### Table of elastic constant C13 and mean nearest-neighbour distance for crystals that contain zinc

We calculate the elastic constant C13 and mean nearest-neighbour distance of 13 crystals that contain zinc with PBEsol, using VASP 6.6.1, and collect the results below. The mean atomic mass does not come from the calculations. It follows directly from the formula.

```json
[
  {"crystal": "Mg5Zn2O7", "structure": "R-3m", "C13 (GPa)": 85.1, "mean atomic mass (u)": 26.0, "mean nearest-neighbour distance (Å)": 2.106},
  {"crystal": "MgZn", "structure": "P4/mmm", "C13 (GPa)": 54.4, "mean atomic mass (u)": 44.8, "mean nearest-neighbour distance (Å)": 2.821},
  {"crystal": "HfZn2SnO6", "structure": "R3", "C13 (GPa)": 125.4, "mean atomic mass (u)": 52.4, "mean nearest-neighbour distance (Å)": 2.000},
  {"crystal": "SrZn2P2", "structure": "P-3m1", "C13 (GPa)": 35.6, "mean atomic mass (u)": 56.1, "mean nearest-neighbour distance (Å)": 2.551},
  {"crystal": "Zn2SeO", "structure": "P-4m2", "C13 (GPa)": 79.2, "mean atomic mass (u)": 56.4, "mean nearest-neighbour distance (Å)": 2.134},
  {"crystal": "Ta2ZnO6", "structure": "P4_2/mnm", "C13 (GPa)": 152.0, "mean atomic mass (u)": 58.1, "mean nearest-neighbour distance (Å)": 1.993},
  {"crystal": "MgZnSe2", "structure": "P-6m2", "C13 (GPa)": 35.4, "mean atomic mass (u)": 61.9, "mean nearest-neighbour distance (Å)": 2.514},
  {"crystal": "Mg2ZnCdSe4", "structure": "P3m1", "C13 (GPa)": 36.5, "mean atomic mass (u)": 67.8, "mean nearest-neighbour distance (Å)": 2.530},
  {"crystal": "Zn3CdSe3S", "structure": "R3m", "C13 (GPa)": 42.1, "mean atomic mass (u)": 72.2, "mean nearest-neighbour distance (Å)": 2.409},
  {"crystal": "ZnSnAs2", "structure": "I-42d", "C13 (GPa)": 46.7, "mean atomic mass (u)": 83.5, "mean nearest-neighbour distance (Å)": 2.495},
  {"crystal": "Zn2AlAuTe4", "structure": "I-42m", "C13 (GPa)": 44.2, "mean atomic mass (u)": 108.1, "mean nearest-neighbour distance (Å)": 2.642},
  {"crystal": "ZnCdTe2", "structure": "P-4m2", "C13 (GPa)": 38.2, "mean atomic mass (u)": 108.2, "mean nearest-neighbour distance (Å)": 2.685},
  {"crystal": "YbZn2Sb2", "structure": "P-3m1", "C13 (GPa)": 30.4, "mean atomic mass (u)": 109.5, "mean nearest-neighbour distance (Å)": 2.760}
]
```

At 152.0 GPa, the elastic constant C13 of Ta2ZnO6 is the highest in the set. YbZn2Sb2 has the lowest, 30.4 GPa. A higher elastic constant C13 usually goes with a smaller mean nearest-neighbour distance in this set.

The trend fails for MgZn against MgZnSe2: MgZn leads in elastic constant C13 (54.4 GPa against 35.4 GPa), but its mean nearest-neighbour distance is larger (2.821 Å against 2.514 Å). Splitting the table, the 4 crystals that contain oxygen give a mean elastic constant C13 of 110.4 GPa, the remaining ones 40.4 GPa.